Formation energy, density of states near the Fermi level, lattice parameter a and net spin moment per atom for a set of crystals of the Cu3Au type

The table below lists the formation energy, density of states near the Fermi level, lattice parameter a and net spin moment per atom of 6 crystals of the Cu3Au type, all calculated with TPSS in VASP.

| crystal | formation energy (eV/atom) | DOS within 0.2 eV of the Fermi level (states/eV per atom) | a (Å) | net moment per atom (μB) |
|---|---|---|---|---|
| MnNi3 | −0.12 | 0.86 | 3.53 | 1.23 |
| FeNi3 | −0.08 | 0.73 | 3.50 | 1.20 |
| Ni3Pt | −0.06 | 1.46 | 3.62 | 0.63 |
| VAu3 | 0.10 | 0.85 | 4.09 | 0.86 |
| TiCu3 | 0.13 | 1.39 | 3.74 | 0.29 |
| TiAg3 | 0.22 | 1.36 | 4.12 | 0.54 |

The formation energy and the net spin moment per atom tend to move in opposite directions in this table, although not without exception. Compared with Ni3Pt, VAu3 has the higher formation energy (0.10 eV/atom against −0.06 eV/atom), yet its net spin moment per atom of 0.86 μB is larger than the 0.63 μB of Ni3Pt.